Using PBE in the unnamed plane-wave code, we calculate the lattice parameter c and Debye temperature for each of 10 crystals of space group R-3c that contain oxygen. The table shows the values.

```
crystal    c (Å)  elastic Debye temperature (K)
Sr3LiNbO6  11.25                            426
Sr3LiSbO6  11.32                            411
Al2O3      13.12                            983
AlBO3      13.92                           1016
ScInO3     14.26                            464
ScGaO3     14.69                            565
CoCO3      15.06                            548
Y2O3       15.19                            478
InBO3      15.75                            536
MnCO3      15.80                            511
```

Sr3LiSbO6 gives the lowest Debye temperature we find in this table, 411 K, while AlBO3 gives the highest Debye temperature, 1016 K. No clear tendency connects lattice parameter c and Debye temperature in the table.